This table holds calculated values of formation energy and bulk modulus for 10 crystals of space group P6_3/mmc. The calculations used PBE and were run in GPAW 26.7.0.

```
crystal  formation energy (eV/atom)  bulk modulus (GPa)
AlInTe3                      -0.193               42.70
NaBr                         -1.632               15.36
ScN                          -1.813              162.62
NaCuAs                       -0.209               40.36
Li9Ge4                       -0.347               34.15
TaGe                          0.387              114.50
Na2Te                        -0.864               20.43
NaNbS2                       -1.258               77.89
AlInS3                       -0.732               78.23
BaAuBi                       -0.820               38.99
```

The formation energy is highest for TaGe at 0.387 eV/atom and lowest for ScN at -1.813 eV/atom. The formation energy and the bulk modulus show no clear relation in this table.